For 6 point defects in crystals that contain cobalt, the table gives the density of states near the Fermi level and maximum atomic spin moment obtained from PBEsol calculations in FLEUR. Relaxation of the crystal structures had been done beforehand with r2SCAN.

| crystal | crystal structure | defect | DOS within 0.4 eV of the Fermi level (states/eV per atom) | max. spin moment of an atom (μB) |
|---|---|---|---|---|
| MnCo2Si | Heusler | Sb-doped, cell of 32 atoms | 0.39 | 2.972 |
| Al2CoRh | P4/mmm | 25% Pd | 0.41 | 0.450 |
| NbAlCo2 | Heusler | Ge-doped, cell of 32 atoms | 0.54 | 1.074 |
| Co3W | P6_3/mmc | Nb-doped, cell of 24 atoms | 0.88 | 0.307 |
| CoNiB | Ima2 | 25% Mn | 0.88 | 2.619 |
| MnFeCo3Ni3 | P4mm | 16.7% Pd | 1.22 | 2.920 |

Among these crystals, Sb-doped MnCo2Si has the largest maximum atomic spin moment, at 2.972 μB, while Nb-doped Co3W has the smallest, at 0.307 μB. Between the maximum atomic spin moment and the density of states near the Fermi level, no clear relation can be seen in these results.